Density and mean nearest-neighbour distance of crystals that contain tin from calculation

Calculations with UPET at the PET-OMAD-S level yielded the density and mean nearest-neighbour distance reported below for 10 crystals that contain tin. The column of mean atomic masses is derived from the formulas and is not a result of the calculations.

\begin{tabular}{lrrrr}
\hline
crystal & structure & mean atomic mass (u) & density (g/cm³) & mean nearest-neighbour distance (Å) \\
\hline
SiGeSnN4 & Pm & 39 & 5.0 & 1.8156 \\
SnSeO4 & Cmmm & 44 & 6.1 & 2.0371 \\
MgZnSn & half-Heusler & 69 & 5.4 & 2.7462 \\
Ba2SnPbO6 & P4/mmm & 70 & 7.7 & 2.2490 \\
SiGeSn & P-3m1 & 73 & 4.8 & 2.4614 \\
Cu2PdSn & P2\_1/m & 88 & 10.1 & 2.6026 \\
Sn5Se4S & R-3m & 94 & 6.1 & 2.9444 \\
PdPtSn8 & C222 & 125 & 8.9 & 2.7818 \\
In3Au2PdSn6 & Cm & 130 & 8.7 & 2.7986 \\
Ta6SiSn & Pm-3 & 154 & 14.9 & 2.6302 \\
\hline
\end{tabular}

The density ranges from 4.8 g/cm³ for SiGeSn to 14.9 g/cm³ for Ta6SiSn. Across the table, the density generally follows the mean atomic mass: where the mean atomic mass is higher, the density is usually higher too. For SiGeSn and SnSeO4 the tendency does not hold. With 73 u, the mean atomic mass of SiGeSn is higher than the 44 u of SnSeO4, yet its density, 4.8 g/cm³, is lower than 6.1 g/cm³. The lower density of SiGeSn compared with SnSeO4, despite its heavier atoms, follows from its larger volume per atom, which is 25.3 Å³ for SiGeSn and 11.9 Å³ for SnSeO4.